### Crystals of space group R3m: minimum optical phonon frequency, volume per atom, elastic constant C12 and shear modulus

Calculations with MACE-MPA-0 in MACE gave the minimum optical phonon frequency, volume per atom, elastic constant C12 and shear modulus of 8 crystals of space group R3m shown in the table.

```
crystal,min. optical phonon at Γ (cm⁻¹),volume per atom (Å³),C12 (GPa),shear modulus (GPa)
V2MnCoP2,99.7,13.2,186,52.30
TaNb2AlCo8,41.7,12.5,177,70.46
TaNbMnCr3,126.0,13.7,175,64.59
VWC2,86.0,11.8,163,31.34
AlInHgO4,40.0,12.9,101,33.42
Ga2CS,80.8,15.9,58,41.41
NaAgO,36.5,16.1,45,13.39
Al4GaSb2As3,39.2,25.8,41,27.64
```

A higher shear modulus mostly goes with a higher elastic constant C12. Ga2CS and VWC2 do not follow this tendency. The shear modulus of Ga2CS is higher (41.41 GPa vs. 31.34 GPa), yet its elastic constant C12 is lower than that of VWC2 (58 GPa vs. 163 GPa). The largest value of elastic constant C12 belongs to V2MnCoP2 (186 GPa), the smallest to Al4GaSb2As3 (41 GPa).